The table lists 18 crystals that contain arsenic with their density of states near the Fermi level and mean nearest-neighbour distance. All values were calculated with PBEsol in VASP.

\begin{tabular}{lrr}
\hline
crystal & DOS within 0.2 eV of the Fermi level (states/eV per atom) & mean nearest-neighbour distance (Å) \\
\hline
Al2BSbAs2 (P3m1) & 0.105 & 2.36 \\
ZnIrAs2 (R3m) & 0.436 & 2.37 \\
CuRhAs (P-62m) & 0.464 & 2.48 \\
AlPt2Ir2As (P4mm) & 0.657 & 2.42 \\
Ga4As3N (P3m1) & 0.084 & 2.26 \\
Cd4As2S (P3m1) & 0.090 & 2.52 \\
BaNi2GeAs (C2/m) & 0.650 & 2.52 \\
Li2CuAs (P6\_3/mmc) & 0.084 & 2.49 \\
Al3Ga2As3N2 (Cm) & 0.055 & 2.08 \\
Al2In2BiAs3 (R3m) & 0.116 & 2.57 \\
PtAs2O6 (P-31m) & 0.362 & 1.92 \\
Th2AsPTe2 (P-4m2) & 0.271 & 3.05 \\
CuAsTe2 (P-4m2) & 0.268 & 2.62 \\
InBAsN (Pmm2) & 0.278 & 1.90 \\
LiAs (P4/mmm) & 0.248 & 2.81 \\
GaInSbAs (P4mm) & 0.367 & 2.66 \\
LaGaAs (I-4m2) & 0.298 & 2.71 \\
AlGaAsN (Cm) & 0.159 & 2.07 \\
\hline
\end{tabular}

The mean nearest-neighbour distance is largest for Th2AsPTe2 (3.05 Å) and smallest for InBAsN (1.90 Å). The mean nearest-neighbour distance does not follow the density of states near the Fermi level in any clear way here. PtAs2O6 and GaInSbAs have nearly the same density of states near the Fermi level: 0.362 states/eV per atom and 0.367 states/eV per atom. Their mean nearest-neighbour distance differs clearly, 1.92 Å against 2.66 Å.